Minimum direct gap, volume per atom and formation energy of crystals of space group Imm2

VASP 6.6.1 calculations with PBE+D3(BJ) provided the minimum direct gap, volume per atom and formation energy of the 11 crystals of space group Imm2 in the table. The mean atomic mass given in the table derives from the formula alone.

| crystal | minimum direct gap (eV) | volume per atom (Å³) | mean atomic mass (u) | formation energy (eV/atom) |
|---|---|---|---|---|
| WMo3S8 | 1.5 | 17.30 | 60.68 | -0.99 |
| Cd3Pb5O8 | 1.4 | 19.05 | 93.83 | -0.98 |
| GeSb2O5 | 1.0 | 15.93 | 49.52 | -0.97 |
| W3MoS8 | 1.5 | 17.38 | 75.33 | -0.96 |
| MoSeS | 1.3 | 18.52 | 68.99 | -0.84 |
| Ag2Bi2SO3 | 0.5 | 18.11 | 89.22 | -0.59 |
| In2Se3 | 0.2 | 28.81 | 93.31 | -0.48 |
| WMoTeSe3 | 0.9 | 20.93 | 107.38 | -0.48 |
| W2TeSe3 | 1.0 | 21.02 | 122.03 | -0.42 |
| B4AsN3 | 0.5 | 10.87 | 20.02 | -0.23 |
| LiSe2ClO2 | 0.8 | 21.75 | 38.72 | 0.22 |

Where the formation energy is higher, the minimum direct gap is mostly smaller. W2TeSe3 and Ag2Bi2SO3 are one exception. W2TeSe3 has the higher formation energy of the two, -0.42 eV/atom compared with -0.59 eV/atom, while its minimum direct gap, 1.0 eV, is larger than that of Ag2Bi2SO3, 0.5 eV.

The tendency is also not followed by LiSe2ClO2 relative to In2Se3: with a higher formation energy (0.22 eV/atom as opposed to -0.48 eV/atom), LiSe2ClO2 has a larger minimum direct gap (0.8 eV as opposed to 0.2 eV). The formation energy is highest for LiSe2ClO2, at 0.22 eV/atom, and lowest for WMo3S8, at -0.99 eV/atom. The 5 crystals that contain selenium have a mean formation energy of -0.40 eV/atom, the others a mean of -0.79 eV/atom.